### Crystals that contain tantalum: maximum zone-centre phonon frequency without LO shift and volume per atom

The table lists maximum zone-centre phonon frequency without LO shift and volume per atom for 10 crystals that contain tantalum. All values were calculated with PBEsol in the unnamed code.

```
crystal            max. phonon at Γ, no LO shift (cm⁻¹)  volume per atom (Å³)
TiTaGe2 (Amm2)                                    313.8                16.111
Ta2In3 (P4/m)                                     179.3                19.513
Ti2TaBi (P4/mmm)                                  238.4                18.354
Ba2TaFeO6 (Fm-3m)                                 776.7                13.156
Ta5Nb (P2/m)                                      173.8                17.647
Mg2TaAlO6 (Fm-3m)                                 957.0                10.850
TaVIr (Pnma)                                      329.9                15.366
TaNb3Se8 (Cmmm)                                   282.5                22.691
TaS (NiAs type)                                   394.9                14.953
TaMoN2 (Imm2)                                     585.8                10.268
```

The maximum zone-centre phonon frequency without LO shift ranges from 173.8 cm⁻¹ for Ta5Nb to 957.0 cm⁻¹ for Mg2TaAlO6. A tendency is seen: as the volume per atom rises, the maximum zone-centre phonon frequency without LO shift mostly falls. Against this trend, the maximum zone-centre phonon frequency without LO shift of TaNb3Se8 (282.5 cm⁻¹) is higher than that of Ta5Nb (173.8 cm⁻¹), even though the volume per atom of TaNb3Se8 (22.691 Å³) is larger than that of Ta5Nb (17.647 Å³).